**A table of band gap and mean nearest-neighbour distance for films that contain scandium**

The table below lists the band gap and mean nearest-neighbour distance of 13 films that contain scandium, all calculated with PBE in SIESTA 5.4.2.

```
crystal          crystal structure                     film  band gap (eV)  mean nearest-neighbour distance (Å)
Y2ScGaN4(11-20)                  –   8 Å, Ga at the surface           1.33                                 2.06
ScInCdO4(11-20)                R3m                    5.2 Å           1.24                                 2.07
ScInN2(110)                 P4/mmm                    6.9 Å           0.00                                 2.25
LuScBiSb(11-20)                  –   9 Å, Bi at the surface           0.00                                 2.94
Ca3Sc2Si5(001)                   –  10 Å, Sc at the surface           0.00                                 2.70
YScO3(11-20)                  P3m1                    5.3 Å           3.16                                 2.05
CaSc2CO2(100)               I4/mmm                    5.9 Å           0.00                                 2.16
Mg3Sc(111)              Cu3Au type                    7.8 Å           0.00                                 3.14
Sc2Te2Se(11-20)              P-6m2                    6.5 Å           0.00                                 2.73
MgScZnPt(110)                    –   9 Å, Mg at the surface           0.00                                 2.74
ScCdHg2(0001)                    –   7 Å, Hg at the surface           0.00                                 3.07
ScN(001)                 rock salt                    4.5 Å           0.48                                 2.14
Mg2ScCd(0001)                    –   7 Å, Mg at the surface           0.00                                 3.07
```

In most cases, a crystal with a larger mean nearest-neighbour distance has a smaller band gap. For ScInCdO4(11-20), the mean nearest-neighbour distance is 2.07 Å and the band gap is 1.24 eV. For YScO3(11-20), the mean nearest-neighbour distance is nearly the same at 2.05 Å, while the band gap is clearly different at 3.16 eV.